Calculated transverse speed of sound, elastic constant C33 and elastic constant C12 for crystals of space group P-3m1

For 8 crystals of space group P-3m1, the transverse speed of sound, elastic constant C33 and elastic constant C12 were computed at the PET-OMat-S level in UPET 0.3.1 and are listed here.

| crystal | transverse speed of sound (km/s) | C33 (GPa) | C12 (GPa) |
|---|---|---|---|
| Pb6SeS5 | 1.859 | 69 | 25.42 |
| La2TeS2 | 2.067 | 79 | 49.35 |
| Al2GaAs3 | 2.423 | 96 | 46.94 |
| Al6Cu2Pt | 2.720 | 173 | 74.10 |
| Co2RuSi6 | 3.176 | 227 | 103.93 |
| Ta2NbC3 | 3.804 | 487 | 176.06 |
| LaScAl2O6 | 3.840 | 265 | 115.29 |
| WMoN2 | 4.185 | 737 | 225.72 |

In most cases, the crystals with the higher transverse speed of sound also showed the higher elastic constant C33. LaScAl2O6 and Ta2NbC3 went against the tendency. The transverse speed of sound was higher for LaScAl2O6 (3.840 km/s) than for Ta2NbC3 (3.804 km/s), while the elastic constant C33 of LaScAl2O6 (265 GPa) was lower than that of Ta2NbC3 (487 GPa).